## Films that contain lanthanum: work function, density of states near the Fermi level and surface energy

This table shows the work function, density of states near the Fermi level and surface energy of 10 films that contain lanthanum. None of the values is measured: all were calculated in VASP with PBE.

\begin{tabular}{lrrrrr}
\hline
crystal & crystal structure & film & work function (eV) & DOS within 0.2 eV of the Fermi level (states/eV per atom) & surface energy (J/m²) \\
\hline
LaRu2Si2(101) & I4/mmm & 3.9 Å & 4.54 & 0.7 & 1.88 \\
La2CdSi(010) & Amm2 & 9.1 Å & 2.88 & 1.2 & 0.89 \\
LaZnNiSi(100) & Cmmm & 10.4 Å & 3.59 & 0.6 & 1.08 \\
LaIr2As2(110) & P4/nmm & 4.3 Å & 3.42 & 0.4 & 0.84 \\
La2Sb(100) & I4/mmm & 4.7 Å & 2.73 & 1.9 & 0.78 \\
LaScH4(11-20) & R-3m & 3.7 Å & 2.22 & 0.4 & 0.75 \\
La6MgIn(010) & Cm & 3.8 Å & 2.91 & 1.7 & 0.82 \\
La2Sn(10-10) & P6\_3/mmc & 4.9 Å & 3.11 & 1.7 & 0.85 \\
LaNi2SiSn(100) & I4mm & 8.5 Å & 3.85 & 0.7 & 1.14 \\
LaY(10-10) & NiAs type & 12.7 Å & 3.16 & 1.8 & 0.86 \\
\hline
\end{tabular}

The surface energy of LaRu2Si2(101), 1.88 J/m², is the highest in the table, while that of LaScH4(11-20), 0.75 J/m², is the lowest. Crystals with a larger work function tend to have a higher surface energy as well. An exception is LaIr2As2(110). Its work function (3.42 eV) is larger than that of La2CdSi(010) (2.88 eV), while its surface energy (0.84 J/m²) is lower than that of La2CdSi(010) (0.89 J/m²).